What follows is a table of 6 sheets that contain tungsten. The ionisation energy and minimum direct gap in it were calculated at the r2SCAN+rVV10 level with VASP. Before these calculations, the structures had been relaxed with a different method, rev-vdW-DF2.

```json
[
  {"crystal": "WMoSe4", "form": "single layer", "ionisation energy (eV)": 5.433, "minimum direct gap (eV)": 1.62},
  {"crystal": "WS2", "form": "4 layers", "ionisation energy (eV)": 5.384, "minimum direct gap (eV)": 1.95},
  {"crystal": "WSe2", "form": "turned 180°, Se over a hollow", "ionisation energy (eV)": 5.271, "minimum direct gap (eV)": 1.73},
  {"crystal": "WTeSe", "form": "2 layers", "ionisation energy (eV)": 4.948, "minimum direct gap (eV)": 1.21},
  {"crystal": "WMoTe4", "form": "2 layers", "ionisation energy (eV)": 4.900, "minimum direct gap (eV)": 1.11},
  {"crystal": "WTe2", "form": "2 layers", "ionisation energy (eV)": 4.802, "minimum direct gap (eV)": 1.16}
]
```

In this set, WMoSe4 has the highest ionisation energy, 5.433 eV, and WTe2 the lowest, 4.802 eV. On the whole, minimum direct gap and ionisation energy rise together here. Where the minimum direct gap is larger, the ionisation energy is usually higher as well. For WS2 and WMoSe4, the minimum direct gap is 1.95 eV and 1.62 eV, and the ionisation energy is 5.384 eV and 5.433 eV. Here the crystal with the larger minimum direct gap has the lower ionisation energy, against the tendency.